The table lists band gaps for 9 crystals that contain indium, calculated with PBEsol in GPAW 26.7.0. All crystals were first relaxed with r2SCAN, and the calculations were then performed on the relaxed structures. The mean atomic mass depends only on the formula of a crystal and is therefore not part of the calculated results.

| crystal | structure | mean atomic mass (u) | band gap (eV) |
|---|---|---|---|
| Sc6AlGa2InN10 | Amm2 | 34.55 | 0.333 |
| Al2GaInN4 | P3m1 | 36.82 | 1.110 |
| ScAl2In3N6 | Cm | 43.95 | 1.262 |
| AlInP2 | R3m | 50.94 | 1.267 |
| AlIn5N6 | P31m | 57.09 | 0.266 |
| InCuO | Cmme | 64.79 | 0.000 |
| Ga2In2Sb3As | R3m | 101.16 | 0.000 |
| GaIn2Te2Se | P3m1 | 105.59 | 0.000 |
| In2Ag | I4/mcm | 112.50 | 0.000 |

Of the crystals in the table, 5 contain aluminium. Their mean band gap is 0.848 eV, against 0.000 eV for the others. In most pairs of crystals, the one with the larger band gap has the lower mean atomic mass. The comparison of AlInP2 with Sc6AlGa2InN10 runs against the tendency: the band gap of AlInP2 is larger (1.267 eV against 0.333 eV), whereas its mean atomic mass is higher (50.94 u against 34.55 u). The band gaps obtained with PBEsol are usually somewhat smaller than the measured ones. It should be kept in mind that these calculations say nothing about whether each crystal can actually be made. Some of them are known only on paper.